### Crystals of space group P3m1 that contain antimony: calculated formation energy, volume per atom and band gap

Here I collect 10 crystals of space group P3m1 that contain antimony and give their formation energy, volume per atom and band gap, each calculated with PBE+D3(BJ) using the unnamed plane-wave code.

```
crystal	formation energy (eV/atom)	volume per atom (Å³)	band gap (eV)
LiSbO2	-1.41	14.959	1.4
AgSbCl4	-0.65	26.713	1.3
Y2Bi2SbCl	-0.59	31.093	0.0
AgSbBr4	-0.51	31.130	1.1
ScSbTe3	-0.45	34.071	0.7
AgSbI4	-0.40	33.488	0.0
Al2SbAs	-0.21	25.782	0.4
BiSbTe2	-0.15	32.402	0.0
B5Sb3N8	0.17	11.804	0.0
Al3B5Sb8	0.42	19.852	0.0
```

- For AgSbCl4 1.3 eV, AgSbBr4 1.1 eV, AgSbI4 0.0 eV, where one element is replaced by the next heavier member of its group, the band gap goes down every time.
- As a tendency, the band gap falls as the formation energy rises in this table.
- Al2SbAs and Y2Bi2SbCl go against this: with -0.21 eV/atom against -0.59 eV/atom, Al2SbAs has the higher formation energy, while its band gap (0.4 eV) is larger than that of Y2Bi2SbCl (0.0 eV).